The table below lists the longitudinal speed of sound, shear modulus and static permittivity of 9 crystals of two elements, which I calculated with PBEsol in VASP.

\begin{tabular}{lrrrr}
\hline
crystal & structure & longitudinal speed of sound (km/s) & shear modulus (GPa) & static relative permittivity \\
\hline
CsCl & zinc blende & 2.1 & 1 & 3.7 \\
MgH2 & Pnma & 7.8 & 33 & 22.3 \\
HfO2 & fluorite & 6.3 & 121 & 33.8 \\
Y2S3 & P-3m1 & 4.9 & 18 & 20.5 \\
SrCl2 & fluorite & 4.3 & 15 & 7.8 \\
KCl & CsCl type & 4.0 & 12 & 8.1 \\
LiBr & zinc blende & 3.2 & 6 & 4.7 \\
Li2Se & antifluorite & 4.9 & 27 & 7.8 \\
RbI & rock salt & 2.2 & 5 & 5.3 \\
\hline
\end{tabular}

The longitudinal speed of sound ranges from 2.1 km/s for CsCl up to 7.8 km/s for MgH2. Where the shear modulus is higher, the longitudinal speed of sound is mostly higher as well. Not every pair fits. For HfO2 and MgH2 the shear modulus is 121 GPa and 33 GPa, the longitudinal speed of sound 6.3 km/s and 7.8 km/s, so HfO2 has the lower longitudinal speed of sound in spite of its higher shear modulus.